Below are the Fermi velocity, mean nearest-neighbour distance and density of states near the Fermi level of 6 crystals of space group Pmma. They were calculated, not measured. The method was LDA, and the program was VASP.

| crystal | mean Fermi velocity (×10⁵ m/s) | mean nearest-neighbour distance (Å) | DOS within 0.2 eV of the Fermi level (states/eV per atom) |
|---|---|---|---|
| TiCu | 2.87 | 2.58 | 1.1 |
| TiPt | 3.42 | 2.71 | 1.0 |
| PtW | 4.01 | 2.72 | 0.6 |
| CoW | 4.09 | 2.55 | 0.8 |
| SiC | 7.48 | 1.75 | 0.2 |
| ZnCu | 11.77 | 2.50 | 0.2 |

The mean nearest-neighbour distance and the Fermi velocity tend to move in opposite directions. This holds for most entries. PtW does not fit this pattern when set beside TiCu. Its mean nearest-neighbour distance is larger, 2.72 Å against 2.58 Å. Its Fermi velocity is higher, 4.01 ×10⁵ m/s against 2.87 ×10⁵ m/s. PtW has the largest mean nearest-neighbour distance of the table, 2.72 Å. SiC has the smallest, 1.75 Å.